**Data set: ionisation energy and minimum direct gap of films with (110) faces**

This data set contains 13 films with (110) faces. For each, GPAW with HSE06@PBE provides the calculated ionisation energy and minimum direct gap. The calculations start from structures already relaxed with r2SCAN.

| crystal | crystal structure | film | ionisation energy (eV) | minimum direct gap (eV) |
|---|---|---|---|---|
| Li4HN(110) | I4_1/a | 8.5 Å | 4.264 | 2.9 |
| Pb2TeSe(110) | P4mm | 6.3 Å | 4.699 | 1.5 |
| MgPb2Te2Se(110) | I4mm | 9.4 Å | 4.755 | 1.5 |
| SiGe(110) | zinc blende | 11.8 Å, H-capped | 4.767 | 1.6 |
| AlSb(110) | zinc blende | 13.2 Å | 5.152 | 1.9 |
| Sr2SeS(110) | P4/mmm | 9.3 Å | 5.189 | 3.5 |
| GaAs(110) | zinc blende | 12.1 Å | 5.268 | 1.7 |
| ZnTe(110) | zinc blende | 12.8 Å | 5.643 | 2.5 |
| Al2AsP(110) | Pmn2_1 | 10.2 Å | 5.931 | 2.6 |
| ZnS(110) | zinc blende | 9.5 Å | 6.844 | 3.5 |
| SnS2(110) | I-42d | 11.7 Å | 7.271 | 2.6 |
| NaF(110) | rock salt | 11.3 Å | 8.048 | 7.0 |
| YAsO4(110) | I4_1/amd | 5.0 Å | 8.883 | 5.5 |

Averaged over the 3 crystals that contain tellurium, the minimum direct gap comes to 1.8 eV. The other crystals give a mean of 3.3 eV. Crystals with a higher ionisation energy mostly have a larger minimum direct gap as well. GaAs(110) breaks the pattern relative to Li4HN(110). Its ionisation energy is higher (5.268 eV against 4.264 eV), while its minimum direct gap is smaller (1.7 eV against 2.9 eV). One more exception comes from Al2AsP(110) and Sr2SeS(110). Although Al2AsP(110) has the higher ionisation energy, 5.931 eV compared with 5.189 eV, its minimum direct gap of 2.6 eV is smaller than the 3.5 eV of Sr2SeS(110).